### The Fermi velocity, volume per atom, density of states near the Fermi level and density of crystals that contain aluminium from calculation

We calculated the Fermi velocity, volume per atom, density of states near the Fermi level and density of 9 crystals that contain aluminium with PBE, using VASP, and collected the results in the table below.

<table>
<tr><th>crystal</th><th>mean Fermi velocity (×10⁵ m/s)</th><th>volume per atom (Å³)</th><th>DOS within 0.2 eV of the Fermi level (states/eV per atom)</th><th>density (g/cm³)</th></tr>
<tr><td>AlFe2Mo (Heusler)</td><td>1.8</td><td>12.474</td><td>0.898</td><td>7.81</td></tr>
<tr><td>Al2CoIr (Heusler)</td><td>3.4</td><td>12.794</td><td>0.416</td><td>9.90</td></tr>
<tr><td>AlGaCoRu (P4mm)</td><td>3.6</td><td>12.809</td><td>0.599</td><td>8.32</td></tr>
<tr><td>AlCu2Ag (F-43m)</td><td>12.4</td><td>14.139</td><td>0.272</td><td>7.69</td></tr>
<tr><td>TaAlAgRu (F-43m)</td><td>2.6</td><td>15.994</td><td>0.953</td><td>10.82</td></tr>
<tr><td>Ti3Al (I4/mmm)</td><td>2.1</td><td>16.719</td><td>1.063</td><td>4.24</td></tr>
<tr><td>AlTlSeS (P4/mmm)</td><td>8.1</td><td>23.184</td><td>0.431</td><td>6.13</td></tr>
<tr><td>AlSb (Cmcm)</td><td>7.8</td><td>24.055</td><td>0.396</td><td>5.13</td></tr>
<tr><td>La3Al (Cu3Au type)</td><td>3.1</td><td>30.965</td><td>1.364</td><td>5.95</td></tr>
</table>

The largest volume per atom in the table was found for La3Al, at 30.965 Å³, and the smallest for AlFe2Mo, at 12.474 Å³. The volume per atom tended to fall as the density rose.

One deviation concerned TaAlAgRu and AlFe2Mo. Although TaAlAgRu had the higher density, with 10.82 g/cm³ against 7.81 g/cm³, its volume per atom (15.994 Å³) was larger than that of AlFe2Mo (12.474 Å³). Although TaAlAgRu had the larger volume per atom, it was the denser of the two, because its atoms were heavier on average (104.22 u against 58.66 u for AlFe2Mo). Since density is the mean atomic mass divided by the volume per atom, this accounted for the difference. A second deviation was observed for La3Al, whose density of 5.95 g/cm³ exceeded the 4.24 g/cm³ of Ti3Al, and whose volume per atom of 30.965 Å³ was nonetheless larger than that of Ti3Al (16.719 Å³). Density is the mean atomic mass divided by the volume per atom. For La3Al, the mean atomic mass of 110.93 u, against 42.65 u for Ti3Al, was large enough to make it the denser crystal even though its volume per atom was larger.